Using VASP with optB88-vdW, we computed the band gap and volume per atom of 7 crystals of space group Pnma, and the table reports the results.

```
crystal,band gap (eV),volume per atom (Å³)
ThTe2,0.17,32.0
ThSe2,0.67,25.9
GeS,1.21,21.7
HgO,1.03,16.9
GaIr,0.00,15.3
MnAs,0.00,14.4
YAlO3,5.69,10.3
```

Within this table, the band gap and the volume per atom show no clear relation.